**On the mean nearest-neighbour distance and bulk modulus of crystals of four elements**

The following table gives the calculated mean nearest-neighbour distance and bulk modulus of 14 crystals of four elements. The calculations were carried out with GFN1-xTB in tblite. The column of mean atomic masses is derived from the formulae and does not depend on the calculations. Whether each of these crystals can actually be made is not established by such calculations. Some are known only as computed structures.

```
crystal      structure  mean nearest-neighbour distance (Å)  bulk modulus (GPa)  mean atomic mass (u)
Al8GaInP10          Pm                               2.4108                  70                  35.5
Si5Ge2SnC4        P3m1                               2.0083                 126                  37.7
Ga8GeSnO16         P-1                               1.8600                 109                  38.7
Al5GaAs4P2          Cm                               2.3879                  67                  47.2
Al7GaAs6P2        Imm2                               2.3943                  67                  48.1
AlGaInP3        C222_1                               2.4245                  72                  50.7
Al2InAsP2           Cm                               2.4081                  66                  50.9
Al2InAs2P        I-4m2                               2.4335                  65                  58.3
AlGa3In6P10         C2                               2.4922                  71                  61.7
Ga3In2AsP4        Imm2                               2.4729                  70                  63.8
Ga4SbAsP2         Pmm2                               2.4792                  63                  67.2
Ga5SbAs2P2         R3m                               2.4754                  61                  68.2
Al2Ga3SbAs4        R3m                               2.4757                  60                  68.5
NbW3SeS7          P3m1                               2.4273                  59                  79.0
```

Crystals with a higher mean atomic mass tend to have a lower bulk modulus. The tendency does not hold for AlGa3In6P10 and Al5GaAs4P2. Here AlGa3In6P10 has the higher mean atomic mass (61.7 u, against 47.2 u for Al5GaAs4P2), but its bulk modulus, 71 GPa, is higher than the 67 GPa found for Al5GaAs4P2. Among the crystals listed, Si5Ge2SnC4 has the highest bulk modulus, at 126 GPa, whereas the lowest bulk modulus, 59 GPa, belongs to NbW3SeS7.